### Table of density, minimum direct gap and mean nearest-neighbour distance for crystals that contain selenium

The table below gives the density, minimum direct gap and mean nearest-neighbour distance of 8 crystals that contain selenium, as calculated with PBEsol in GPAW. Unlike the other columns, the mean atomic mass requires no calculation, being fixed by the formula. Some of these crystals exist only on paper, and calculations of this type do not indicate whether all of them can be produced.

| crystal | structure | density (g/cm³) | mean atomic mass (u) | minimum direct gap (eV) | mean nearest-neighbour distance (Å) |
|---|---|---|---|---|---|
| Ba4Se3S | Pm-3m | 4.905 | 102 | 1.821 | 3.2593 |
| MgPbTeSe | P3m1 | 5.326 | 110 | 1.343 | 2.7601 |
| ZnBeCd2Se4 | Pmm2 | 5.439 | 77 | 1.098 | 2.3921 |
| MgZnCd2Se4 | P3m1 | 5.004 | 79 | 0.838 | 2.5439 |
| K2Pd3Se4 | Fddd | 5.329 | 79 | 0.811 | 2.6683 |
| Zn2CdSe3 | P3m1 | 5.494 | 80 | 0.743 | 2.4702 |
| Sn4TeSeS2 | Pm | 5.886 | 93 | 0.715 | 2.6822 |
| YAlSe3 | R-3c | 5.265 | 71 | 0.695 | 2.5712 |

The mean nearest-neighbour distance ranges from 2.3921 Å for ZnBeCd2Se4 to 3.2593 Å for Ba4Se3S. As a rule, the mean atomic mass and the mean nearest-neighbour distance rise together in this table, although individual crystals may depart from this. The tendency does not hold for Zn2CdSe3 and YAlSe3. With a mean atomic mass of 80 u, Zn2CdSe3 lies above YAlSe3 at 71 u, yet the mean nearest-neighbour distance of Zn2CdSe3 is smaller, with 2.4702 Å against 2.5712 Å.